The table below lists the net spin moment per atom and lattice parameter c of 9 crystals of space group Pmmn, all calculated with PBEsol in Quantum ESPRESSO.

\begin{tabular}{lrr}
\hline
crystal & net moment per atom (μB) & c (Å) \\
\hline
CoNi & 1.187 & 4.27 \\
Co3Ag & 1.320 & 4.57 \\
NaV2O5 & 0.125 & 4.87 \\
FeNi & 1.584 & 5.07 \\
NiPt & 0.552 & 5.25 \\
NiPd & 0.527 & 5.32 \\
SrFe2S2O & 1.275 & 6.28 \\
Fe2PbS2O & 0.988 & 6.29 \\
BaFe2S2O & 1.317 & 6.47 \\
\hline
\end{tabular}

The largest net spin moment per atom in the table belongs to FeNi (1.584 μB), the smallest to NaV2O5 (0.125 μB). For the crystals at hand, the lattice parameter c does not follow the net spin moment per atom in any recognisable way. It is useful to split the table. The 4 crystals that contain iron average 1.291 μB in net spin moment per atom, while the others average 0.742 μB. Compare Co3Ag and BaFe2S2O, whose net spin moment per atom values, 1.320 μB and 1.317 μB, nearly coincide. The lattice parameter c is 4.57 Å for Co3Ag and 6.47 Å for BaFe2S2O, a clear difference. Calculations of this kind do not show whether all of these crystals can be made, and some of them exist only on paper.